The following values of formation energy, density and volume per atom were calculated for 8 crystals that contain barium with PET-OMat-S, using UPET 0.3.1. The mean atomic mass is derived from the formula of each crystal and is not a calculated quantity.

\begin{tabular}{lrrrr}
\hline
crystal & formation energy (eV/atom) & mean atomic mass (u) & density (g/cm³) & volume per atom (Å³) \\
\hline
BaSrCd4Sb4 (P2/m) & -0.52 & 116 & 5.9 & 32.6 \\
Cs8BaPbBr12 (R-3) & -1.88 & 108 & 3.8 & 46.9 \\
BaGe (Cmcm) & -0.61 & 105 & 5.1 & 34.1 \\
Ba4Si7Ge (C2) & -0.34 & 68 & 4.3 & 26.2 \\
BaZn2As2 (I4/mmm) & -0.65 & 84 & 5.9 & 23.7 \\
BaAu5 (P6/mmm) & -0.46 & 187 & 13.5 & 23.0 \\
Ba2CuTeSe6 (I4/m) & -0.82 & 94 & 5.3 & 29.3 \\
BaSrAl7Ge (P4mm) & -0.26 & 49 & 3.5 & 22.9 \\
\hline
\end{tabular}

The largest volume per atom in the table belongs to Cs8BaPbBr12, at 46.9 Å³. The smallest volume per atom belongs to BaSrAl7Ge, at 22.9 Å³. Across the table, the formation energy generally falls as the volume per atom rises. BaSrCd4Sb4 and BaZn2As2 run against this tendency: BaSrCd4Sb4 has the larger volume per atom (32.6 Å³ against 23.7 Å³), yet its formation energy is higher (−0.52 eV/atom against −0.65 eV/atom). Likewise, BaGe has a larger volume per atom than Ba2CuTeSe6 (34.1 Å³ and 29.3 Å³, respectively), while the formation energy of BaGe (−0.61 eV/atom) is higher than that of Ba2CuTeSe6 (−0.82 eV/atom).